Calculated band gaps of crystals that contain oxygen

This section reports the band gaps of 13 crystals that contain oxygen. The values were calculated with FLEUR, using LDA. The crystal structures used here had previously been relaxed with PBE. Mean atomic masses were derived from the formulas and are not outputs of the calculations.

| crystal | structure | mean atomic mass (u) | band gap (eV) |
|---|---|---|---|
| Mg3ZnO4 | P-43m | 25 | 2.57 |
| Mg3CdO4 | Cm | 31 | 1.70 |
| HfTi3O8 | C2/m | 38 | 1.84 |
| LiInO2 | P-6m2 | 38 | 0.31 |
| SrCoO3 | cubic perovskite | 39 | 0.00 |
| MgZn2CdO4 | Pm | 41 | 0.66 |
| LaAlO3 | Imma | 43 | 3.72 |
| CaTi2PbO6 | P4/mmm | 44 | 1.80 |
| Sr2NbRuO6 | I4/m | 47 | 0.00 |
| NdCoO3 | cubic perovskite | 50 | 0.00 |
| CdCuO2 | R3m | 52 | 0.00 |
| Sr2TaInO6 | C2/m | 57 | 3.69 |
| ZrTiPb2O6 | P4mm | 65 | 2.37 |

When the band gap is compared with the mean atomic mass across the table, no systematic trend emerges.

Measured band gaps are usually larger than those calculated with LDA.